The lattice parameter c, volume per atom and formation energy of 18 crystals of space group P31m that contain phosphorus were calculated with PET-OMat-S in UPET, and the results are collected in the following table. It should be kept in mind that such calculations cannot tell us whether every one of these crystals can be made. Some are known only on paper.

```json
[
  {"crystal": "Ga6Sb3As2P", "c (Å)": 6.9148, "volume per atom (Å³)": 26.38, "formation energy (eV/atom)": -0.20},
  {"crystal": "Al3In3SbAs2P3", "c (Å)": 6.9009, "volume per atom (Å³)": 25.89, "formation energy (eV/atom)": -0.28},
  {"crystal": "GaIn5P6", "c (Å)": 6.8100, "volume per atom (Å³)": 25.42, "formation energy (eV/atom)": -0.26},
  {"crystal": "AlIn3B2Sb3P3", "c (Å)": 6.7365, "volume per atom (Å³)": 24.08, "formation energy (eV/atom)": 0.00},
  {"crystal": "AlGa2In3P6", "c (Å)": 6.6605, "volume per atom (Å³)": 23.60, "formation energy (eV/atom)": -0.33},
  {"crystal": "Ca3Zn6Bi2As3P", "c (Å)": 7.1890, "volume per atom (Å³)": 23.28, "formation energy (eV/atom)": -0.50},
  {"crystal": "Ca3Zn6BiAs3P2", "c (Å)": 7.0709, "volume per atom (Å³)": 21.83, "formation energy (eV/atom)": -0.58},
  {"crystal": "AlGa5P6", "c (Å)": 6.3940, "volume per atom (Å³)": 20.90, "formation energy (eV/atom)": -0.45},
  {"crystal": "Al5GaP6", "c (Å)": 6.3773, "volume per atom (Å³)": 20.89, "formation energy (eV/atom)": -0.59},
  {"crystal": "Ga6As3PN2", "c (Å)": 6.2044, "volume per atom (Å³)": 18.74, "formation energy (eV/atom)": -0.19},
  {"crystal": "Al3GaB2P6", "c (Å)": 6.1009, "volume per atom (Å³)": 17.52, "formation energy (eV/atom)": -0.35},
  {"crystal": "Al3Ga3As2PN3", "c (Å)": 5.9665, "volume per atom (Å³)": 16.68, "formation energy (eV/atom)": -0.31},
  {"crystal": "Al6AsP2N3", "c (Å)": 5.8572, "volume per atom (Å³)": 15.56, "formation energy (eV/atom)": -0.65},
  {"crystal": "Al5GaP2N4", "c (Å)": 5.5022, "volume per atom (Å³)": 13.73, "formation energy (eV/atom)": -0.81},
  {"crystal": "Ga6PN5", "c (Å)": 5.4228, "volume per atom (Å³)": 13.04, "formation energy (eV/atom)": -0.40},
  {"crystal": "GaB5P6", "c (Å)": 5.4720, "volume per atom (Å³)": 13.03, "formation energy (eV/atom)": -0.31},
  {"crystal": "B6As2PN3", "c (Å)": 4.9962, "volume per atom (Å³)": 9.51, "formation energy (eV/atom)": 0.02},
  {"crystal": "B6AsP2N3", "c (Å)": 4.9360, "volume per atom (Å³)": 9.14, "formation energy (eV/atom)": -0.13}
]
```

Of all the crystals in the table, Ca3Zn6Bi2As3P has the largest lattice parameter c, 7.1890 Å, and B6AsP2N3 the smallest, 4.9360 Å. If we order the crystals by volume per atom, the lattice parameter c mostly increases along the list, so a larger volume per atom tends to come with a larger lattice parameter c. Al3In3SbAs2P3 and Ca3Zn6Bi2As3P go against this tendency. Al3In3SbAs2P3 has the larger volume per atom (25.89 Å³ against 23.28 Å³), yet its lattice parameter c is smaller: 6.9009 Å against 7.1890 Å. If we split the table, the 7 crystals that contain nitrogen come to a mean lattice parameter c of 5.5550 Å, and the remaining ones to 6.6024 Å.